## Calculated minimum direct gap, surface energy, mean nearest-neighbour distance and ionisation energy of films that contain mercury

For 7 films that contain mercury, the table gives minimum direct gap, surface energy, mean nearest-neighbour distance and ionisation energy as calculated with PBEsol in the unnamed plane-wave code.

```
crystal             crystal structure    film  minimum direct gap (eV)  surface energy (J/m²)  mean nearest-neighbour distance (Å)  ionisation energy (eV)
HgP4(010)                      P2_1/c  13.0 Å                     0.47                    0.6                                 2.26                    4.88
Zn3Hg2SeS4(11-20)                 R3m   4.0 Å                     1.94                    0.3                                 2.31                    5.78
ZnHgS2(10-10)                  P6_3mc  10.2 Å                     0.73                    0.3                                 2.33                    5.49
ZnCd2Hg2S5(010)                    Cm   6.1 Å                     1.42                    0.4                                 2.40                    5.75
Mg2Cd2HgTeSe4(100)                 C2   9.7 Å                     1.27                    0.6                                 2.57                    5.86
Hg5Te2Se2S(11-20)                 R3m   6.6 Å                     0.72                    0.2                                 2.62                    5.16
Cd4HgTe4Se(100)                  Imm2   6.8 Å                     1.31                    0.3                                 2.71                    5.25
```

With 1.94 eV, Zn3Hg2SeS4(11-20) has the largest minimum direct gap in the table, while HgP4(010) has the smallest, 0.47 eV. The minimum direct gap and the ionisation energy tend to rise together: a crystal whose minimum direct gap is larger usually has a higher ionisation energy.

Compare ZnCd2Hg2S5(010) with Mg2Cd2HgTeSe4(100): ZnCd2Hg2S5(010) has the larger minimum direct gap, 1.42 eV against 1.27 eV, and still its ionisation energy (5.75 eV) is lower than that of Mg2Cd2HgTeSe4(100) (5.86 eV). For the 4 crystals that contain selenium, the mean minimum direct gap comes to 1.31 eV. The other crystals give a mean of 0.87 eV.